### Computed distance to the site's neighbours, gap between filled and empty levels and maximum atomic spin moment for manganese-doped crystals

For 17 manganese-doped crystals, the distance to the site's neighbours, gap between filled and empty levels and maximum atomic spin moment were calculated with PBEsol, using the unnamed plane-wave code. The results are given in the following table.

| crystal | crystal structure | defect | mean distance to neighbours (Å) | gap between filled and empty levels (eV) | max. spin moment of an atom (μB) |
|---|---|---|---|---|---|
| GeO2 | P3_121 | Mn-doped, cell of 27 atoms | 1.7571 | 0.72 | 2.293 |
| Si3N4 | P31c | Mn-doped, cell of 56 atoms | 1.8444 | 0.30 | 2.328 |
| PbTiO3 | P4mm | Mn-doped, cell of 40 atoms | 1.8818 | 1.30 | 2.329 |
| CrCuS2 | R3m | Mn-doped, cell of 28 atoms | 2.4018 | 0.00 | 2.495 |
| SnO2 | Pa-3 | Mn-doped, cell of 48 atoms | 1.9416 | 0.94 | 2.586 |
| Cu2O | Pn-3m | Mn-doped, cell of 24 atoms | 1.8727 | 0.00 | 3.182 |
| Cu2AgPS4 | I-42m | Mn-doped, cell of 32 atoms | 2.2767 | 0.25 | 3.316 |
| In2Si2O7 | C2/m | Mn-doped, cell of 33 atoms | 2.0447 | 0.75 | 3.373 |
| ScBiSb2Se6 | – | Mn-doped, sheet, cell of 40 atoms | 2.6066 | 0.28 | 3.516 |
| MgZn3O4 | Cm | Mn-doped, cell of 48 atoms | 2.0175 | 0.00 | 3.785 |
| MgZn4CdO6 | Cm | Mn-doped, cell of 24 atoms | 2.0285 | 0.00 | 3.794 |
| CdSiP2 | I-42d | Mn-doped, cell of 40 atoms | 2.4078 | 0.81 | 3.914 |
| Cu2ZnSnS4 | I-4 | Mn-doped, cell of 32 atoms | 2.3480 | 0.00 | 3.959 |
| Zn2CdHgS4 | P3m1 | Mn-doped, cell of 32 atoms | 2.3911 | 0.64 | 3.973 |
| CdSe | wurtzite | Mn-doped, cell of 36 atoms | 2.5049 | 0.37 | 4.226 |
| CdTe | P3_121 | Mn-doped, cell of 24 atoms | 2.7159 | 0.03 | 4.283 |
| CaF2 | fluorite | Mn-doped, cell of 24 atoms | 2.2784 | 3.53 | 4.512 |

A tendency was apparent for the distance to the site's neighbours to be larger in crystals whose maximum atomic spin moment was larger. An exception to this tendency was Mn-doped MgZn3O4: its maximum atomic spin moment was larger than that of Mn-doped CrCuS2 (3.785 μB against 2.495 μB), yet its distance to the site's neighbours was smaller (2.0175 Å against 2.4018 Å). Among the crystals in the table, 5 contain cadmium. Their mean maximum atomic spin moment was 4.038 μB, while that of the others was 3.139 μB.